# Crystals of three elements and their calculated Grüneisen parameter and basal-plane thermal expansion coefficient at 300 K

In this exercise we examine 12 crystals of three elements. The table reports their Grüneisen parameter and basal-plane thermal expansion coefficient at 300 K, each calculated with PET-OMAD-S as implemented in UPET 0.3.1.

| crystal | Grüneisen parameter at 300 K | basal-plane thermal expansion coefficient at 300 K (×10⁻⁶/K) |
|---|---|---|
| K4HgP2 (R-3m) | 1.4 | 42 |
| LiIO3 (P6_3) | 1.1 | 22 |
| Sc2AlN3 (I4/mmm) | 2.3 | 13 |
| LiNbO3 (R-3) | 1.7 | 11 |
| SrZn2N2 (P-3m1) | 1.3 | 10 |
| YTlSe2 (R-3m) | 2.0 | 8 |
| LiNbO2 (P6_3/mmc) | 1.7 | 8 |
| Al2GaN3 (P-3m1) | 1.7 | 8 |
| TaMoC2 (P-3m1) | 1.9 | 8 |
| LiTaO3 (P6_322) | 1.6 | 8 |
| Ga2BAs3 (P3m1) | 0.8 | 6 |
| ZrWC2 (P-6m2) | 1.8 | 4 |

In this table, the basal-plane thermal expansion coefficient at 300 K and the Grüneisen parameter show no clear relation to each other.